The following values of the band gap and net spin moment per atom refer to 6 crystals that contain manganese and were obtained from MS-PBEl calculations performed with VASP. The mean atomic mass in the table is not a result of the calculations but follows directly from the chemical formula.

| crystal | mean atomic mass (u) | band gap (eV) | net moment per atom (μB) |
|---|---|---|---|
| MnTe (zinc blende) | 91.3 | 0.6 | 2.50 |
| Mn3As (Pm-3n) | 59.9 | 0.0 | 1.47 |
| MnCdTe2 (P-4m2) | 105.6 | 0.8 | 1.25 |
| ScMnS2 (P4/mmm) | 41.0 | 0.0 | 1.09 |
| MnB2 (P6/mmm) | 25.5 | 0.0 | 0.65 |
| SrMnTeO6 (P312) | 40.7 | 2.0 | 0.33 |

Crystals with a higher mean atomic mass tend, on the whole, to have a larger net spin moment per atom as well. The tendency does not hold for MnCdTe2 and MnTe. With a mean atomic mass of 105.6 u, MnCdTe2 exceeds MnTe (91.3 u) in this respect, but its net spin moment per atom of 1.25 μB is smaller than that of MnTe, which is 2.50 μB.